Electron affinity, band gap and ionisation energy of films that contain phosphorus

The table below lists the electron affinity, band gap and ionisation energy of 10 films that contain phosphorus, calculated with rSCAN in VASP 6.6.1. The geometries used here come from an earlier relaxation with PBEsol.

\begin{tabular}{lrrrrr}
\hline
crystal & crystal structure & film & electron affinity (eV) & band gap (eV) & ionisation energy (eV) \\
\hline
Al2SbP(11-20) & R3m & 10.3 Å & 4.6 & 0.60 & 5.220 \\
Al2AsP(11-20) & R3m & 7.9 Å & 4.4 & 1.53 & 5.888 \\
Al5As2P3(100) & Imm2 & 7.9 Å & 4.3 & 1.61 & 5.940 \\
AlGaSbP(11-20) & R3m & 8.2 Å & 4.2 & 1.10 & 5.289 \\
Ga3In2P5(11-20) & R3m & 7.9 Å & 4.1 & 1.54 & 5.607 \\
GaInP2(100) & Pmn2\_1 & 8.0 Å & 4.0 & 1.59 & 5.598 \\
Ga2AsP(010) & Cm & 11.7 Å & 4.0 & 1.53 & 5.478 \\
AlInP2(11-20) & P3m1 & 8.0 Å & 3.8 & 2.04 & 5.882 \\
Al2PN(11-20) & P3m1 & 5.2 Å & 3.8 & 1.79 & 5.618 \\
NaLi5P2(11-20) & P3m1 & 10.8 Å & 2.1 & 1.50 & 3.604 \\
\hline
\end{tabular}

As a rule, though not without exception, a crystal with a larger band gap also has a higher ionisation energy. Compare GaInP2(100) and Al2AsP(11-20): the band gap is 1.59 eV for GaInP2(100) and 1.53 eV for Al2AsP(11-20), so GaInP2(100) has the larger band gap. Its ionisation energy, however, is lower: 5.598 eV against 5.888 eV. Of the crystals in the table, 3 contain indium. Their mean band gap is 1.72 eV, against 1.38 eV for the others.